## Density, band gap and mean nearest-neighbour distance for a set of crystals that contain oxygen

For 11 crystals that contain oxygen, the density, band gap and mean nearest-neighbour distance were calculated with optPBE-vdW, using VASP, and are collected in the table below. The mean atomic mass is simply worked out from the formula, not obtained from the calculations.

| crystal | density (g/cm³) | band gap (eV) | mean nearest-neighbour distance (Å) | mean atomic mass (u) |
|---|---|---|---|---|
| LaScAu2O4 (C2/m) | 7.856 | 2.4 | 2.095 | 80.2 |
| NbBiO4 (P2/c) | 7.421 | 2.3 | 2.010 | 61.0 |
| Ba2ZrSnO6 (Fm-3m) | 6.480 | 3.8 | 2.274 | 58.1 |
| ZrSn3O8 (Cm) | 5.374 | 1.7 | 2.018 | 47.9 |
| ZrSnO4 (C2/m) | 5.062 | 3.1 | 2.017 | 45.7 |
| AlCuO2 (R-3m) | 4.933 | 1.9 | 1.901 | 30.6 |
| Zr3SnO8 (Cm) | 4.775 | 3.5 | 2.019 | 43.4 |
| CuScO2 (R-3m) | 4.435 | 2.3 | 1.925 | 35.1 |
| BeO (rock salt) | 3.389 | 8.3 | 1.830 | 12.5 |
| H2C6S2I2O (P-1) | 2.938 | 0.0 | 1.438 | 31.4 |
| CO (zinc blende) | 2.198 | 0.0 | 1.901 | 14.0 |

- As a tendency, a higher mean atomic mass goes with a higher density. A few crystals may depart from it.
- Not every pair follows the tendency. CuScO2 has the higher mean atomic mass (35.1 u, compared with 30.6 u for AlCuO2), yet its density is lower (4.435 g/cm³, compared with 4.933 g/cm³).
- For CuScO2 the lower density follows from the space its atoms occupy. Each atom has 13.2 Å³, while in AlCuO2 each has 10.3 Å³, and this outweighs the heavier atoms of CuScO2.
- Of the crystals in the table, LaScAu2O4 has the highest density (7.856 g/cm³) and CO has the lowest density (2.198 g/cm³).